## Table of work function and density of states near the Fermi level, films that contain nickel

Listed here are 9 films that contain nickel together with their work function and density of states near the Fermi level, each calculated with LDA in Quantum ESPRESSO. The crystal structures were relaxed beforehand with PBE.

| crystal | crystal structure | film | work function (eV) | DOS within 0.2 eV of the Fermi level (states/eV per atom) |
|---|---|---|---|---|
| CoNi3Si3Sn(100) | – | 8 Å, Sn at the surface | 4.84 | 0.391 |
| Co2Ni3H5(001) | – | 9 Å, Co at the surface | 5.14 | 0.836 |
| NiCuRu2(101) | – | 8 Å, Cu at the surface | 5.37 | 1.308 |
| NiSi2(111) | fluorite | 12.6 Å | 4.78 | 0.325 |
| BaNi2P2(100) | I4/mmm | 4.0 Å | 4.74 | 0.442 |
| NiSi(001) | – | 11 Å, Si at the surface | 4.70 | 0.405 |
| NiPt(110) | P4/mmm | 9.6 Å | 5.68 | 1.700 |
| NiIrSi2(100) | Pmn2_1 | 7.0 Å | 5.11 | 0.513 |
| Al3NiPt(11-20) | P3m1 | 4.1 Å | 4.91 | 0.518 |

NiPt(110) shows the largest work function, 5.68 eV, whereas NiSi(001) shows the smallest, 4.70 eV. On the whole, the density of states near the Fermi level is higher where the work function is larger, though the tendency is not strict. The tendency does not hold for CoNi3Si3Sn(100) and BaNi2P2(100). Although the work function of CoNi3Si3Sn(100) is larger (4.84 eV, compared with 4.74 eV), its density of states near the Fermi level of 0.391 states/eV per atom is lower than the 0.442 states/eV per atom of BaNi2P2(100). The comparison of NiSi2(111) with NiSi(001) gives one more exception. NiSi2(111) has the larger work function (4.78 eV, against 4.70 eV for NiSi(001)), while its density of states near the Fermi level of 0.325 states/eV per atom is nonetheless lower than the 0.405 states/eV per atom found for NiSi(001). Averaged over the 4 crystals that contain silicon, the work function is 4.86 eV. For the others the average is 5.17 eV.